Calculations with SevenNet-0 in SevenNet 0.13.0 give the distance to the site's neighbours and change in volume per atom of 11 point defects in crystals that contain zinc, collected in the table.

| crystal | crystal structure | defect | mean distance to neighbours (Å) | change in volume (%) |
|---|---|---|---|---|
| Ca3Zn2Cu2P4 | P-3m1 | Sb-doped, cell of 33 atoms | 2.5158 | 2.8 |
| ZnSiP2 | R3m | Se-doped, cell of 28 atoms | 2.4178 | 1.3 |
| ZnCd3HgSe5 | Cm | Bi-doped, cell of 40 atoms | 2.7961 | 1.3 |
| ZnSe | wurtzite | Ag-doped, cell of 36 atoms | 2.6208 | 0.9 |
| MgZnO2 | P-4m2 | N-doped, cell of 32 atoms | 2.0076 | 0.4 |
| Zn2SnO4 | spinel | 12.5% N | 2.0767 | 0.3 |
| ZnGeP2 | I-42d | Ga-doped, cell of 40 atoms | 2.3799 | 0.2 |
| Mg4Zn3O7 | C2/m | N-doped, cell of 42 atoms | 2.1134 | 0.2 |
| La2Zn2SbAsO2 | P4mm | 6.25% Ga | 2.8325 | 0.1 |
| RbZn4As3 | P4/mmm | 12.5% Ga | 2.5985 | 0.0 |
| MgZnTe2 | P3m1 | 16.7% As | 2.6019 | −2.2 |

No consistent trend connects the change in volume per atom with the distance to the site's neighbours here. With 2.8325 Å, La2Zn2SbAsO2 with 6.25% Ga shows the largest distance to the site's neighbours. N-doped MgZnO2 shows the smallest, with 2.0076 Å.